We run SIESTA with AM05 on 10 crystals of three elements and report their calculated minimum direct gaps in the table. The crystal structures stem from an earlier PBE relaxation. We derive the mean atomic mass from the formula, not from the calculations.

| crystal | structure | minimum direct gap (eV) | mean atomic mass (u) |
|---|---|---|---|
| Sc3AlO6 | R3 | 4.38 | 26 |
| InAlN2 | P4/nmm | 1.59 | 42 |
| NaNbS2 | P6_3/mmc | 1.37 | 45 |
| HfTi3S8 | I-42m | 0.39 | 48 |
| CsMgCl3 | P6_3/mmc | 5.19 | 53 |
| GaInN2 | P4/nmm | 0.66 | 53 |
| LuTaO4 | C2/c | 4.00 | 70 |
| K6ZnTe4 | P6_3mc | 1.82 | 74 |
| CsLiBr2 | P4/mmm | 3.27 | 75 |
| LiTlBr2 | P4/mmm | 1.98 | 93 |

Sorting by the mean atomic mass leaves the minimum direct gap without any clear pattern. The table places CsMgCl3 at the top in minimum direct gap, with 5.19 eV, and HfTi3S8 at the bottom, with 0.39 eV.